## Results for crystals of space group Ibam: formation energies

In this table you will find 17 crystals of space group Ibam. I computed their formation energies with PBE, running GPAW. The mean atomic mass is taken from the formula, so it is not a calculated result like the rest of the table.

```
crystal   formation energy (eV/atom)  mean atomic mass (u)
Cs2CoS2                        -0.78                 77.77
ZnGeO3                         -1.51                 37.20
ZnSnO3                         -1.33                 46.42
ZnSiO3                         -2.17                 28.29
Ba2SeI2                        -1.90                121.49
Mg7SiN6                        -0.77                 20.16
K2ZnTe2                        -0.88                 79.76
CuSiO3                         -1.73                 27.93
Sr2ZnP2                        -0.95                 60.51
Mg7GeN6                        -0.58                 23.34
Ba2I2O                         -2.28                108.89
Ba2ZnBi2                       -0.76                151.60
KAuS5                          -0.34                 56.62
Sr2HgP2                        -0.77                 87.56
Cs2MnS2                        -0.97                 76.98
Ca2ZnBi2                       -0.64                112.70
LiGaSe2                        -0.84                 58.65
```

I find the highest formation energy for KAuS5, at -0.34 eV/atom, and the lowest for Ba2I2O, at -2.28 eV/atom. I can make out no clear relation between formation energy and mean atomic mass in this table. For Cs2CoS2 and Mg7SiN6 the formation energy is nearly the same, -0.78 eV/atom and -0.77 eV/atom, whereas the mean atomic mass is clearly different, 77.77 u and 20.16 u.